### Crystals of space group P-43m that contain sulfur: band gap, Poisson's ratio and lattice parameter a

This table contains 6 crystals of space group P-43m that contain sulfur together with their band gap, Poisson's ratio and lattice parameter a, each calculated with PBE as implemented in SIESTA.

```
crystal,band gap (eV),Poisson's ratio,a (Å)
Hg4SeS3,0.0,0.3774,6.00
Cd3HgS4,0.8,0.3749,5.91
Cd4Se3S,0.7,0.3631,6.14
Zn4SeS3,1.9,0.3373,5.51
NbAg3S4,1.7,0.3041,6.06
Li3NbS4,2.7,0.2582,6.06
```

In general, the band gap is smaller where the Poisson's ratio is higher. One deviation concerns Cd3HgS4 and Cd4Se3S: with 0.3749 against 0.3631, Cd3HgS4 has the higher Poisson's ratio, yet its band gap, 0.8 eV, is larger than the 0.7 eV of Cd4Se3S. The Poisson's ratio ranges from 0.2582 for Li3NbS4 to 0.3774 for Hg4SeS3.